The table lists volume per atom and density for 18 crystals that contain sodium, calculated with PBE in VASP. The mean atomic mass is fixed by the chemical formula rather than computed. With PBE, volumes tend to come out slightly too large, which makes the densities slightly too low.

\begin{tabular}{lrrr}
\hline
crystal & volume per atom (Å³) & density (g/cm³) & mean atomic mass (u) \\
\hline
NaPr (Cm) & 35.7 & 3.81 & 82 \\
NaF (Fdd2) & 15.0 & 2.33 & 21 \\
Na2P2Te (I4/mmm) & 21.8 & 3.60 & 47 \\
Na3AuBi (Pm-3m) & 32.7 & 4.82 & 95 \\
Na3Cl2 (Cmmm) & 25.3 & 1.84 & 28 \\
NaF (P3\_212) & 15.4 & 2.27 & 21 \\
BaNa3 (P6/mmm) & 46.3 & 1.85 & 52 \\
Na4AlO (P4/mcc) & 20.9 & 1.78 & 22 \\
NaAsTe3 (cubic perovskite) & 34.7 & 4.61 & 96 \\
Na2Te2H (P-3m1) & 28.9 & 3.48 & 60 \\
Na4BeHg2 (P3m1) & 26.5 & 4.49 & 72 \\
Na2Sr2Te3 (P6/mmm) & 39.0 & 3.67 & 86 \\
Na4ICl3 (C2) & 26.4 & 2.56 & 41 \\
Na2ReP2 (I4/mmm) & 15.6 & 6.25 & 59 \\
NaSc (Fd-3m) & 28.8 & 1.96 & 34 \\
Na16H (Pmm2) & 35.6 & 1.01 & 22 \\
NaAsTe3 (R-3c) & 29.3 & 5.45 & 96 \\
BaNa3 (Cu3Au type) & 46.6 & 1.84 & 52 \\
\hline
\end{tabular}

In most pairs, the crystal with the higher density also has the higher mean atomic mass. Compare NaF (Fdd2) with BaNa3 (Cu3Au type). With 2.33 g/cm³, NaF (Fdd2) has a higher density than BaNa3 (Cu3Au type) (1.84 g/cm³), and still its mean atomic mass of 21 u is lower than that of BaNa3 (Cu3Au type), which is 52 u.

BaNa3 (Cu3Au type) is less dense than NaF (Fdd2) even though its atoms are heavier. The reason is that they take up more room, 46.6 Å³ per atom against 15.0 Å³. We find a further exception in Na2ReP2 and Na2Sr2Te3. Here Na2ReP2 has the higher density, 6.25 g/cm³ versus 3.67 g/cm³, while its mean atomic mass of 59 u is lower than the value of 86 u for Na2Sr2Te3. Na2Sr2Te3 has heavier atoms than Na2ReP2, yet it is less dense. Each atom takes up 39.0 Å³, against 15.6 Å³ for Na2ReP2, and that accounts for the difference. Of all entries, Na2ReP2 has the highest density (6.25 g/cm³) and Na16H the lowest density (1.01 g/cm³).